### Table of band gaps for crystals that contain nitrogen

The data set covers 8 crystals that contain nitrogen. Their band gaps are computed values, from r2SCANh calculations run in the unnamed code. The calculations use structures previously relaxed with a different method, PBEsol. Mean atomic masses are included for reference and are derived from the formulae, not from the calculations.

```
crystal     structure  band gap (eV)  mean atomic mass (u)
Sc2InBN4           Cm            1.8                 33.95
AlGa3In2N6       P3m1            1.5                 45.82
GaInN2           P3m1            1.3                 53.14
InAlN2           P3m1            2.0                 42.45
ScAl2B2N5         R3m            3.5                 19.06
Al2InB2N5         R3m            2.0                 26.04
GeSn2N4        P2_1/m            1.7                 52.30
Al2GaB2N5         R3m            4.0                 21.53
```

At 4.0 eV, the band gap of Al2GaB2N5 is the largest in the table, whereas that of GaInN2, at 1.3 eV, is the smallest. There is a broad tendency for a higher mean atomic mass to go with a smaller band gap. The trend does not hold for InAlN2 and Sc2InBN4. Although InAlN2 has the higher mean atomic mass of the two (42.45 u versus 33.95 u), its band gap of 2.0 eV is larger than that of Sc2InBN4 (1.8 eV). Of the crystals in the table, 5 contain indium. Their mean band gap is 1.7 eV, whereas the others average 3.1 eV.